PET-OMat-S calculations in UPET supplied the mean nearest-neighbour distance, elastic constant C33 and elastic constant C44 of the 14 crystals of space group R-3 in the following table. Only the mean atomic mass is not a computed value. It is given by the formula of each crystal.

| crystal | mean nearest-neighbour distance (Å) | C33 (GPa) | mean atomic mass (u) | C44 (GPa) |
|---|---|---|---|---|
| Ba2Zr2Ge3O12 | 1.9952 | 116.7 | 45.63 | 49 |
| ZnGeO3 | 1.9248 | 241.5 | 37.20 | 22 |
| Zr3Hf3C2N2 | 2.2675 | 338.4 | 86.12 | 102 |
| VTlO3 | 1.8167 | 28.6 | 60.66 | 3 |
| Hf3CN | 2.2532 | 364.3 | 112.30 | 106 |
| FeAgC2O6 | 1.4942 | 87.0 | 28.37 | 17 |
| Mn3RuS8 | 2.2654 | 366.6 | 43.53 | 162 |
| Ti3CN | 2.0964 | 367.6 | 33.92 | 118 |
| NbAl10Mo | 2.7371 | 229.2 | 38.22 | 98 |
| NiCu5Sn6 | 2.5908 | 125.6 | 90.72 | 42 |
| La2MnCoO6 | 2.0442 | 241.4 | 48.77 | 59 |
| La2AlFeO6 | 2.0321 | 219.2 | 45.66 | 89 |
| Li2MoGeO6 | 1.9264 | 275.5 | 27.85 | 112 |
| BaMoB2O6 | 1.5912 | 97.0 | 35.09 | 23 |

Mn3RuS8 shows the highest elastic constant C44 in the table (162 GPa), VTlO3 the lowest (3 GPa). On the whole, the elastic constant C44 is higher where the elastic constant C33 is higher.

The tendency fails for ZnGeO3 relative to Ba2Zr2Ge3O12: the elastic constant C33 is higher for ZnGeO3 (241.5 GPa, as against 116.7 GPa), whereas the elastic constant C44 is lower (22 GPa, as against 49 GPa). Dividing the table by whether the crystals contain oxygen gives a mean elastic constant C44 of 47 GPa for the 8 that do and 105 GPa for those that do not.